## Films that contain tellurium: calculated minimum direct gap, ionisation energy and mean nearest-neighbour distance

The table below gives the minimum direct gap, ionisation energy and mean nearest-neighbour distance for 7 films that contain tellurium. All values were obtained from PBE calculations carried out in VASP 6.6.1.

```
crystal          crystal structure                     film  minimum direct gap (eV)  ionisation energy (eV)  mean nearest-neighbour distance (Å)
Sb2Te2S(010)                  C2/m                    8.3 Å                    1.171                     5.0                                 2.63
Zn3TeSeS(010)                   Cm                    6.1 Å                    1.994                     5.6                                 2.39
ZnHg2Te3(010)                 Imm2                   13.8 Å                    0.534                     5.0                                 2.73
MgCd2Te3(11-20)               P3m1                    7.0 Å                    1.733                     5.4                                 2.80
InTe(101)                   I4/mcm                   11.0 Å                    0.818                     4.6                                 2.91
Li4In2Te3(111)                   –  11 Å, In at the surface                    1.907                     4.4                                 2.92
GeSnTeSe(11-20)                R3m                    4.2 Å                    1.081                     4.9                                 2.70
```

The mean nearest-neighbour distance ranges from 2.39 Å for Zn3TeSeS(010) to 2.92 Å for Li4In2Te3(111). A larger mean nearest-neighbour distance is, for most of the crystals, accompanied by a lower ionisation energy. For MgCd2Te3(11-20) and GeSnTeSe(11-20) the trend is reversed: MgCd2Te3(11-20) has the larger mean nearest-neighbour distance of the two (2.80 Å against 2.70 Å), while its ionisation energy is higher (5.4 eV against 4.9 eV).